For 7 crystals of space group I4_1/amd that contain niobium, the mean nearest-neighbour distance and lattice parameter c were computed with PBEsol, using GPAW. The results are given in the table.

```
crystal  mean nearest-neighbour distance (Å)  c (Å)
TiNbN2                                2.1164   8.58
NbMoN2                                2.1521   8.64
TiNb                                  2.7998   6.49
NbBO4                                 1.5635   5.47
NbAl                                  2.7651   8.63
NbO2                                  1.9980   8.69
LuNbO4                                1.8941   6.54
```

Sorting the table by mean nearest-neighbour distance does not bring the lattice parameter c into any recognizable order. TiNb and NbAl have nearly the same mean nearest-neighbour distance (2.7998 Å and 2.7651 Å) but clearly different lattice parameters c: 6.49 Å and 8.63 Å. NbO2 has the largest lattice parameter c in the table (8.69 Å), and NbBO4 the smallest (5.47 Å).